This table collects the shear modulus and minimum direct gap of 13 crystals that contain silicon. Each value was calculated in SIESTA with PBE.

| crystal | shear modulus (GPa) | minimum direct gap (eV) |
|---|---|---|
| Mg4SiGe (P4/mmm) | 44.15 | 0.3 |
| Si3Sn (P-4m2) | 48.75 | 0.5 |
| Si3Ge (P3m1) | 57.20 | 0.6 |
| SiGe (Pmma) | 52.18 | 0.7 |
| ZnSiN2 (P3m1) | 83.24 | 0.7 |
| SiSn3O8 (Immm) | 71.83 | 0.7 |
| Si2Ge (P-3m1) | 58.15 | 1.1 |
| TiSiC2 (R3m) | 66.83 | 1.4 |
| TiPdSi (half-Heusler) | 55.42 | 1.5 |
| Mg4SiSnO8 (F-43m) | 75.22 | 2.8 |
| Si3N4 (I-43d) | 145.46 | 4.1 |
| TiSiO4 (F-43m) | 25.36 | 4.2 |
| ZrSiO4 (F-43m) | 20.60 | 5.2 |

The shear modulus and the minimum direct gap show no clear relation in this table. The shear modulus ranges from 20.60 GPa for ZrSiO4 to 145.46 GPa for Si3N4.